### Films that contain phosphorus compared by surface energy and density of states near the Fermi level

The 6 films that contain phosphorus in the table below are compared by their surface energy and density of states near the Fermi level. Every entry is a calculated value, obtained with PBE as implemented in FLEUR.

```json
[
  {"crystal": "LaRu2P2(101)", "crystal structure": "I4/mmm", "film": "3.8 Å", "surface energy (J/m²)": 1.506, "DOS within 0.2 eV of the Fermi level (states/eV per atom)": 1.194},
  {"crystal": "InP(10-10)", "crystal structure": "NiAs type", "film": "13.4 Å", "surface energy (J/m²)": 0.572, "DOS within 0.2 eV of the Fermi level (states/eV per atom)": 0.472},
  {"crystal": "Ir2P(111)", "crystal structure": "antifluorite", "film": "6.5 Å", "surface energy (J/m²)": 1.823, "DOS within 0.2 eV of the Fermi level (states/eV per atom)": 0.524},
  {"crystal": "Ga2SbP(11-20)", "crystal structure": "R-3m", "film": "7.4 Å", "surface energy (J/m²)": 0.475, "DOS within 0.2 eV of the Fermi level (states/eV per atom)": 0.402},
  {"crystal": "MoP(11-20)", "crystal structure": "WC type", "film": "14.6 Å", "surface energy (J/m²)": 2.396, "DOS within 0.2 eV of the Fermi level (states/eV per atom)": 0.708},
  {"crystal": "ScP(001)", "crystal structure": "rock salt", "film": "10.6 Å", "surface energy (J/m²)": 0.748, "DOS within 0.2 eV of the Fermi level (states/eV per atom)": 0.118}
]
```

Broadly speaking, density of states near the Fermi level and surface energy increase together in this table. The trend fails for LaRu2P2(101) against Ir2P(111): LaRu2P2(101) leads in density of states near the Fermi level (1.194 states/eV per atom against 0.524 states/eV per atom), but its surface energy is lower (1.506 J/m² against 1.823 J/m²). The highest density of states near the Fermi level in the table belongs to LaRu2P2(101) (1.194 states/eV per atom), the lowest to ScP(001) (0.118 states/eV per atom).